Listed below are 9 point defects in crystals that contain germanium with their distance to the site's neighbours and change in volume per atom, as obtained from r2SCAN calculations in the unnamed code.

| crystal | crystal structure | defect | mean distance to neighbours (Å) | change in volume (%) |
|---|---|---|---|---|
| SnGeSiC | R3m | P-doped, cell of 28 atoms | 2.2482 | 3.8 |
| Zn2Ge2As3P | C2 | Bi-doped, cell of 32 atoms | 2.7249 | 2.8 |
| Ge3N4 | P6_3/m | 3.12% O | 1.9154 | 0.9 |
| Ge | diamond | 1.85% P | 2.4384 | 0.3 |
| SiGe | R3m | Ga-doped, +0.5% biaxial strain in the (0001) plane, cell of 32 atoms | 2.4055 | 0.1 |
| CuAgHgGeTe4 | I-4 | Ga-doped, cell of 40 atoms | 2.7093 | -0.4 |
| Ga4GeSb2Se | I-42m | S-doped, cell of 40 atoms | 2.5001 | -0.7 |
| Ti2Pt2SiGe | P-4m2 | Co-doped, cell of 24 atoms | 2.4350 | -1.9 |
| SiGeSn | P3m1 | 12.5% B | 2.2026 | -3.5 |

- No clear relation between distance to the site's neighbours and change in volume per atom is seen in this table.
- Of all entries, P-doped SnGeSiC has the largest change in volume per atom, 3.8 %, and SiGeSn with 12.5% B the smallest change in volume per atom, -3.5 %.
- Bi-doped Zn2Ge2As3P and Ga-doped CuAgHgGeTe4 have nearly the same distance to the site's neighbours (2.7249 Å and 2.7093 Å), but their change in volume per atom differs clearly: 2.8 % and -0.4 %.